**Overview of maximum shift of a host atom and defect formation energy in zinc interstitials**

For 8 zinc interstitials, the maximum shift of a host atom and defect formation energy were calculated with SevenNet-l3i5 using SevenNet, and the results are given below.

```
crystal     crystal structure                             defect  max. shift of a host atom (Å)  defect formation energy (eV)
MgZn4O5                   R3m  Zn interstitial, cell of 31 atoms                          0.710                         3.090
MgZn4Cd3O8               P3m1  Zn interstitial, cell of 33 atoms                          1.574                         1.769
MgZnSe2                   R3m  Zn interstitial, cell of 29 atoms                          0.136                         1.688
ZnCd5Se4S2               P3m1  Zn interstitial, cell of 37 atoms                          0.120                         1.343
ZnS                    P6_3mc  Zn interstitial, cell of 33 atoms                          0.112                         2.244
Mg2ZnCdO4                P3m1  Zn interstitial, cell of 33 atoms                          1.385                         1.906
NaZnAs                 P4/nmm  Zn interstitial, cell of 25 atoms                          0.356                         1.804
MgZn3O4                  P3m1  Zn interstitial, cell of 33 atoms                          0.765                         3.397
```

The maximum shift of a host atom ranges from 0.112 Å for the Zn interstitial in ZnS to 1.574 Å for the Zn interstitial in MgZn4Cd3O8. The defect formation energy does not follow the maximum shift of a host atom in any clear way here. The mean maximum shift of a host atom is 1.109 Å among the 4 crystals that contain oxygen and 0.181 Å among the others.

Neutral defects are assumed throughout, and atoms are exchanged with the pure elements in computing their energies.